**Crystals of space group C2/m, calculated density and mean nearest-neighbour distance**

This table holds calculated density and mean nearest-neighbour distance for 13 crystals of space group C2/m. The method is MACE-MPA-0, and the program is MACE 0.3.16. The column of mean atomic mass follows directly from each formula.

```
crystal     density (g/cm³)  mean nearest-neighbour distance (Å)  mean atomic mass (u)
Fe3P2O10                3.6                                 1.68                 25.96
Li7InO4                 2.4                                 1.89                 18.95
Ge3SnO8                 6.2                                 1.92                 38.72
YCu3Bi2O6               6.5                                 1.96                 66.12
Mn4ZnO8                 4.4                                 1.99                 31.78
FeRuSb2O6               6.3                                 2.01                 49.64
HfNbV2O8                5.9                                 2.02                 41.77
AlGaInN3                6.8                                 2.13                 42.26
InAg3Bi2O6              7.5                                 2.16                 79.37
Si2Sn                   3.9                                 2.45                 58.29
CoRu3                  11.5                                 2.60                 90.54
KSb2                    4.0                                 3.12                 94.21
SnPbTe2                 7.1                                 3.22                145.28
```

The mean nearest-neighbour distance is largest for SnPbTe2, at 3.22 Å, and smallest for Fe3P2O10, at 1.68 Å. Crystals with a larger mean nearest-neighbour distance mostly have a higher mean atomic mass as well. Compare HfNbV2O8 with YCu3Bi2O6. With 2.02 Å, HfNbV2O8 has the larger mean nearest-neighbour distance (against 1.96 Å), yet its mean atomic mass of 41.77 u is lower than the 66.12 u of YCu3Bi2O6.